Below are 18 films with (110) faces that contain platinum with their density of states near the Fermi level and surface energy. All values were calculated with PBE in Quantum ESPRESSO 7.5.

```
crystal	crystal structure	film	DOS within 0.2 eV of the Fermi level (states/eV per atom)	surface energy (J/m²)
MgPtSb(110)	half-Heusler	9.0 Å	0.530	0.85
InAuPdPt(110)	Pmm2	7.1 Å	0.344	0.87
MnPtSb(110)	half-Heusler	11.0 Å	0.415	1.01
PdPtSi2(110)	Pmc2_1	9.2 Å	0.354	1.07
Al2PtRh(110)	P4/mmm	8.8 Å	0.324	1.16
Cu2Pt(110)	Immm	10.9 Å	0.428	1.35
Ti2ZnPt(110)	P4mm	4.6 Å	1.017	1.45
CuPt3(110)	Pmmm	4.5 Å	1.519	1.50
Al3CoNiPt(110)	P4mm	6.1 Å	0.609	1.62
VPtSi(110)	half-Heusler	8.2 Å	0.744	1.69
PdPt(110)	I4_1/amd	8.4 Å	2.139	1.80
Fe2Co2NiPt(110)	P4/mmm	4.1 Å	0.752	1.87
Fe2NiPt(110)	Pmmm	8.6 Å	0.887	1.88
Pt3Ir(110)	P4/mmm	7.9 Å	1.617	2.04
Pt4Ru(110)	I4/mmm	7.8 Å	1.411	2.08
Fe3Co2Pt(110)	P4/mmm	7.8 Å	0.866	2.25
NiPtRu2(110)	P4mm	9.5 Å	1.297	2.49
PtW(110)	P4/mmm	11.6 Å	0.896	2.64
```

There is a general tendency for the density of states near the Fermi level to be higher where the surface energy is higher. The trend breaks down for Fe3Co2Pt(110) and CuPt3(110). Although Fe3Co2Pt(110) has the higher surface energy of the two (2.25 J/m² and 1.50 J/m²), its density of states near the Fermi level is lower than that of CuPt3(110) (0.866 states/eV per atom and 1.519 states/eV per atom). The density of states near the Fermi level is highest for PdPt(110), at 2.139 states/eV per atom, and lowest for Al2PtRh(110), at 0.324 states/eV per atom.